Crystals of three elements: density and electronic permittivity

The table lists density and electronic permittivity for 6 crystals of three elements. All values were obtained from PBEsol calculations in VASP.

| crystal | structure | density (g/cm³) | electronic relative permittivity |
|---|---|---|---|
| KHF2 | R-3m | 1.91 | 1.7 |
| NaBF4 | Cmcm | 2.53 | 1.8 |
| TiCO4 | P6_3mc | 2.10 | 3.2 |
| Li2PdH4 | I4/mmm | 3.27 | 5.2 |
| GaB2N3 | Imm2 | 4.98 | 5.2 |
| Zr3HfO8 | P-43m | 7.34 | 5.6 |

Densities range from 1.91 g/cm³ for KHF2 to 7.34 g/cm³ for Zr3HfO8. In general, electronic permittivity and density rise together in this set. Compared with NaBF4, TiCO4 has a higher electronic permittivity (3.2 versus 1.8) and yet a lower density (2.10 g/cm³ versus 2.53 g/cm³).